Calculated minimum direct gaps of crystals that contain arsenic

For 8 crystals that contain arsenic, the table gives the minimum direct gaps. These are calculated values, obtained with PBE+D3(BJ) in CP2K. Before these calculations, the structures were relaxed with a different method, PBEsol. Unlike the other columns, the mean atomic mass needs no calculation of this kind, since the formula alone fixes it.

| crystal | structure | minimum direct gap (eV) | mean atomic mass (u) |
|---|---|---|---|
| Mg2As2O7 | C2/m | 3.1 | 28 |
| Al5As2P3 | R3m | 2.3 | 38 |
| Cd2As2O7 | C2/m | 2.0 | 44 |
| Al3AsP2 | Imm2 | 1.7 | 36 |
| AlGa2SbAs2 | Pmn2_1 | 0.6 | 73 |
| In5As2P3 | Cm | 0.2 | 82 |
| Ga4SbAs2P | P-42m | 0.2 | 73 |
| In2AsP | P-4m2 | 0.1 | 84 |

- The minimum direct gap ranges from 0.1 eV for In2AsP up to 3.1 eV for Mg2As2O7.
- As a rule of thumb, a larger minimum direct gap goes with a lower mean atomic mass in this table, with some exceptions.
- One exception: Al5As2P3 has a larger minimum direct gap than Al3AsP2 (2.3 eV against 1.7 eV), while its mean atomic mass is higher (38 u against 36 u).